Computed defect formation energy and maximum shift of a host atom: point defects in crystals that contain mercury

The defect formation energy and maximum shift of a host atom shown here for 12 point defects in crystals that contain mercury are calculated values. UPET was used, with PET-OMat-S as the method.

```
crystal      crystal structure                                                defect  defect formation energy (eV)  max. shift of a host atom (Å)
Cr2HgS4                 spinel                          Cr vacancy, cell of 27 atoms                           3.8                           0.20
Mg2CdHgTe4                  Pm            Mg vacancy (site 1 of 2), cell of 31 atoms                           3.2                           0.30
HgRu2Si                 P4/mmm                   Ru-on-Si antisite, cell of 32 atoms                           2.5                           0.10
Cd2HgTe2Se                P3m1                   Hg-on-Se antisite, cell of 24 atoms                           2.5                           0.42
Mg2Hg                     Pnma                     Hg interstitial, cell of 25 atoms                           1.9                           1.51
Ga2HgSe4                   I-4     Hg-on-Ga antisite (site 1 of 2), cell of 35 atoms                           1.7                           0.23
Hg2PBr                     R3m            Hg vacancy (3-fold site), cell of 27 atoms                           1.5                           0.91
MgZn3HgS5                  R3m     Hg-on-Zn antisite (site 3 of 3), cell of 30 atoms                           1.4                           0.21
ZnHg3Te2Se2                 Cm  Hg vacancy (next to 1 Se and 3 Te), cell of 31 atoms                           1.3                           0.41
Mg5Hg3                P6_3/mcm     Hg-on-Mg antisite (8-fold site), cell of 32 atoms                           1.1                           0.11
GaHg2PtPb2                R-3m                          Pb vacancy, cell of 23 atoms                           0.8                           0.77
Zn3HgSeS3                 P3m1                    S-on-Se antisite, cell of 32 atoms                          -0.2                           0.09
```

- For the Cr vacancy in Cr2HgS4, a defect formation energy of 3.8 eV is calculated, which is the highest in the table. The lowest defect formation energy is that of the S-on-Se antisite in Zn3HgSeS3, -0.2 eV.
- In this table, maximum shift of a host atom and defect formation energy do not appear to be related in any clear way.
- The 3 crystals that contain zinc have a mean defect formation energy of 0.8 eV, the others one of 2.1 eV.

Only neutral defects are considered, and atoms are taken to be exchanged with the pure elements in the energies given.